The following table gives calculated values for 7 crystals that contain oxygen: the band gaps, obtained with PBEsol in GPAW. All crystal structures had first been relaxed with PBE, and the calculations start from these. Note on the mass column: these values follow from the formulas and are not calculated results.

| crystal | structure | band gap (eV) | mean atomic mass (u) |
|---|---|---|---|
| Ba2NbSbO6 | P4/mmm | 0.00 | 59 |
| WO3 | ReO3 type | 0.52 | 58 |
| SnO2 | P6_222 | 1.80 | 50 |
| SnSiO4 | Fmmm | 2.14 | 35 |
| CaZrAl2O6 | R32 | 3.63 | 28 |
| HfSi2GeO8 | R3m | 3.84 | 36 |
| SiCO4 | R-3m | 5.74 | 17 |

The largest band gap belongs to SiCO4, at 5.74 eV. The smallest band gap belongs to Ba2NbSbO6, at 0.00 eV. On the whole, the mean atomic mass and the band gap move in opposite directions: where the mean atomic mass is higher, the band gap is mostly smaller. Compare HfSi2GeO8 with SnSiO4: the mean atomic mass is higher for HfSi2GeO8 (36 u) than for SnSiO4 (35 u), while the band gap of HfSi2GeO8 (3.84 eV) is larger than that of SnSiO4 (2.14 eV). This is an exception to the tendency. A mean band gap of 3.91 eV is found for the 3 crystals that contain silicon, against 1.49 eV for the remaining ones.